# Crystals of four elements: calculated mean nearest-neighbour distance and density of states near the Fermi level

The table below lists the mean nearest-neighbour distance and density of states near the Fermi level of 9 crystals of four elements, which I calculated with PBEsol in VASP.

```
crystal             mean nearest-neighbour distance (Å)  DOS within 0.2 eV of the Fermi level (states/eV per atom)
La2CoSiO6 (P4/mmm)                                 1.97                                                      0.240
NaGaSO (P3m1)                                      2.14                                                      0.307
TaVMo2P4 (Pmm2)                                    2.43                                                      0.437
LaSc2TiO6 (R32)                                    2.02                                                      0.443
Ca2CrNiO6 (P4/mmm)                                 1.97                                                      0.453
La2TiGaS6 (Fm-3m)                                  2.52                                                      0.543
RuWCN (P6_3mc)                                     2.05                                                      0.642
CaCoAgAs2 (I-4m2)                                  2.62                                                      0.742
CaCoNiBi2 (I-4m2)                                  2.73                                                      0.893
```

Crystals with a larger mean nearest-neighbour distance tend to have a higher density of states near the Fermi level as well, though not in every case. One exception is NaGaSO: its mean nearest-neighbour distance is larger than that of Ca2CrNiO6 (2.14 Å against 1.97 Å), yet its density of states near the Fermi level is lower (0.307 states/eV per atom against 0.453 states/eV per atom).

Calculations of this kind cannot tell me whether every crystal here can be made, and some are known only on paper.